**Computed values of volume per atom and density for crystals of space group P6_3/mmc that contain indium**

For 6 crystals of space group P6_3/mmc that contain indium, the table gives the volume per atom and density as calculated with r2SCAN in the unnamed code. The mean atomic mass is not a result of the calculations but follows directly from the formula.

```
crystal   mean atomic mass (u)  volume per atom (Å³)  density (g/cm³)
In                      114.82                  26.5            7.206
In2Sb                   117.13                  27.3            7.127
InAs                     94.87                  27.6            5.716
CaIn2As2                 83.91                  26.9            5.175
InSb                    118.29                  34.0            5.779
InSe                     96.90                  31.0            5.189
```

On the whole, a higher mean atomic mass goes with a higher density. InSb and In depart from this pattern. The mean atomic mass is higher for InSb (118.29 u) than for In (114.82 u), yet the density of InSb, at 5.779 g/cm³, is lower than the 7.206 g/cm³ found for In. The lower density of InSb despite its heavier atoms follows from its volume per atom, 34.0 Å³, compared with 26.5 Å³ for In. With 7.206 g/cm³, In has the highest density of all, while the density of CaIn2As2, 5.175 g/cm³, is the lowest in the table.